# Work function and mean nearest-neighbour distance for a set of films with (001) faces

For 11 films with (001) faces, the work function and mean nearest-neighbour distance given here were calculated with PBEsol, using VASP 6.6.1.

| crystal | crystal structure | film | work function (eV) | mean nearest-neighbour distance (Å) |
|---|---|---|---|---|
| NaTl(001) | Fd-3m | 3.7 Å | 2.840 | 3.172 |
| Zr2N(001) | rutile | 6.6 Å | 3.123 | 2.134 |
| MgMnGe(001) | – | 13 Å, Mg at the surface | 3.569 | 2.556 |
| Hf3C2N(001) | Immm | 14.5 Å | 3.873 | 2.231 |
| ScIn2Se3(001) | – | 8 Å, In at the surface | 4.310 | 2.734 |
| TiNbSi4(001) | C2/m | 14.3 Å | 4.460 | 2.477 |
| NiRuGe2(001) | P2_1/m | 6.3 Å | 4.673 | 2.358 |
| Co2MoB4(001) | Immm | 6.2 Å | 5.169 | 1.925 |
| FeCo3(001) | – | 8 Å, Fe at the surface | 5.183 | 2.428 |
| CuRu(001) | – | 7 Å, Ru at the surface | 5.376 | 2.531 |
| AuPt3(001) | C2/c | 6.9 Å | 5.841 | 2.744 |

For the crystals listed, the work function and the mean nearest-neighbour distance appear to be unrelated in any clear way. At 3.172 Å, the mean nearest-neighbour distance of NaTl(001) is the largest listed here. The smallest value, 1.925 Å, is that of Co2MoB4(001). With work functions of 5.169 eV and 5.183 eV, Co2MoB4(001) and FeCo3(001) are almost alike in this respect, yet their mean nearest-neighbour distances of 1.925 Å and 2.428 Å are clearly apart.